## Formation energy, minimum optical phonon frequency and density for a set of crystals of space group R32 that contain oxygen

For 9 crystals of space group R32 that contain oxygen, the table gives the formation energy, minimum optical phonon frequency and density as calculated with MACE-MPA-0. The calculations were run in MACE.

```
crystal,formation energy (eV/atom),min. optical phonon at Γ (cm⁻¹),density (g/cm³)
CaSc2NbO6,-3.08,-262.14,4.196
LaAl2AsO6,-2.64,-231.32,5.632
MgAl2SnO6,-2.52,-223.18,4.925
GaCu3O3,-0.59,-181.32,6.116
CeLu2YO6,-3.60,-178.24,7.826
SrSc2PbO6,-2.67,-131.82,5.856
LuYAl2O6,-3.45,-48.26,6.747
PbGeO3,-1.34,-36.42,8.166
LuAlO3,-3.37,148.37,7.463
```

Crystals with a higher density mostly have a higher minimum optical phonon frequency as well. CeLu2YO6 and LuYAl2O6 go against this. The density of CeLu2YO6 is higher (7.826 g/cm³ against 6.747 g/cm³), but its minimum optical phonon frequency is lower than that of LuYAl2O6 (-178.24 cm⁻¹ against -48.26 cm⁻¹). The minimum optical phonon frequency ranges from -262.14 cm⁻¹ for CaSc2NbO6 to 148.37 cm⁻¹ for LuAlO3.

A negative entry in the phonon frequencies is not an error. It marks an imaginary frequency, which means this form of the structure is not stable.